### Maximum zone-centre phonon frequency without LO shift and Young's modulus of crystals of space group R3m

This table holds calculated maximum zone-centre phonon frequency without LO shift and Young's modulus for 11 crystals of space group R3m. The method was MACE-MPA-0, run in MACE.

| crystal | max. phonon at Γ, no LO shift (cm⁻¹) | Young's modulus (GPa) |
|---|---|---|
| AlIn4As5 | 328 | 58 |
| InAgAsCl | 219 | 30 |
| Mg2Pb3SeS4 | 288 | 68 |
| Si4SnC5 | 822 | 307 |
| Si5Sn3 | 408 | 69 |
| AlAgTe2 | 306 | 24 |
| MgAl3GaCuO8 | 704 | 206 |
| AlB3P2N2 | 758 | 192 |
| Ta2Ni3Ru2Si8 | 343 | 95 |
| Be4CdTeS4 | 588 | 83 |
| TiWSiC | 564 | 202 |

- On the whole, a crystal with a higher Young's modulus also has a higher maximum zone-centre phonon frequency without LO shift. This is a tendency, not a law.
- InAgAsCl and AlAgTe2 break the pattern. With 30 GPa against 24 GPa, InAgAsCl has the higher Young's modulus. Its maximum zone-centre phonon frequency without LO shift of 219 cm⁻¹ is lower than the 306 cm⁻¹ of AlAgTe2.
- Of all the crystals here, Si4SnC5 has the highest maximum zone-centre phonon frequency without LO shift: 822 cm⁻¹. At the other end sits InAgAsCl, with 219 cm⁻¹.

Bear in mind that some of these crystals exist only on paper. Calculations of this kind cannot show which ones can be made.